Listed are 12 crystals that contain indium with their Debye temperature and estimated Vickers hardness, all calculated with MACE-MPA-0 as implemented in MACE. Some of these crystals exist only on paper. Calculations of this kind leave open whether they can be made.

```
crystal       structure  elastic Debye temperature (K)  estimated Vickers hardness (GPa)
Al2Ga3InP3N3       P31m                          422.4                                 7
Al3Ga2InP6         P31m                          422.0                                 6
Al4In2As5P           Cm                          308.1                                 5
AlGaIn2As4        P-42m                          254.2                                 4
AlGa2In3As6          Cm                          246.3                                 4
AlGa2InSb4           Pm                          225.0                                 4
In4BAsP4           Imm2                          259.0                                 3
Ga3InSb4          P-43m                          218.2                                 3
Al2GaInSb4           Cm                          230.6                                 3
GaIn2Sb2P         I-4m2                          219.9                                 3
Al2InSb3           P3m1                          225.8                                 3
AlGa2In3Sb6        P31m                          209.9                                 3
```

- In general, the estimated Vickers hardness is higher where the Debye temperature is higher.
- Compare In4BAsP4 with AlGa2InSb4: the Debye temperature is 259.0 K against 225.0 K, while the estimated Vickers hardness is 3 GPa against 4 GPa, so the estimated Vickers hardness of In4BAsP4 is lower despite its higher Debye temperature.
- The Debye temperature ranges from 209.9 K for AlGa2In3Sb6 to 422.4 K for Al2Ga3InP3N3.
- The mean Debye temperature is 221.6 K for the 6 crystals that contain antimony and 318.7 K for all others.